The table lists the band gaps of 12 crystals that contain hydrogen, which I calculated with PW91 in GPAW 26.7.0. I used structures that had been relaxed beforehand with PBE. Only the mean atomic mass is not a calculated quantity here, since it follows from the formula.

\begin{tabular}{lrrr}
\hline
crystal & structure & mean atomic mass (u) & band gap (eV) \\
\hline
NaHClF & R3m & 20 & 4.81 \\
RbHO & Cmcm & 34 & 2.94 \\
NaHO & P2\_1/m & 13 & 2.93 \\
NaLiPtH4 & I-4m2 & 33 & 2.13 \\
Na2PtH4 & I4/mmm & 35 & 2.10 \\
Li2PtH4 & I4/mmm & 30 & 1.82 \\
MgTlH3 & cubic perovskite & 46 & 0.91 \\
Na2SbH2Cl & Pm & 34 & 0.60 \\
Na2SbH2I & Pm & 49 & 0.45 \\
NiH & rock salt & 30 & 0.00 \\
TiH2 & fluorite & 17 & 0.00 \\
MgInH3 & cubic perovskite & 28 & 0.00 \\
\hline
\end{tabular}

I find no clear link between the mean atomic mass and the band gap in this set.